Below are calculated values of band gaps for 6 crystals of space group R3m. The calculations used rVV10 in VASP 6.6.1. Before these calculations, each structure had been relaxed with PBEsol. Mean atomic masses are taken from the formulas.

```
crystal   band gap (eV)  mean atomic mass (u)
Al2O3               4.1                 20.39
Al4GaP5             1.6                 33.25
GaAuTeSe            0.0                118.32
Al4GaSb5            0.6                 78.65
Al4GaAs5            1.1                 55.23
TaVCN               0.0                 64.48
```

Crystals with a larger band gap mostly have a lower mean atomic mass. The tendency has exceptions. Compare Al4GaSb5 with TaVCN. The band gap of Al4GaSb5 is larger, at 0.6 eV versus 0.0 eV. Its mean atomic mass, at 78.65 u versus 64.48 u, is higher all the same. Along Al4GaP5 1.6 eV, Al4GaAs5 1.1 eV, Al4GaSb5 0.6 eV, only one element changes, each time to the next one down its group. The band gap drops with each step.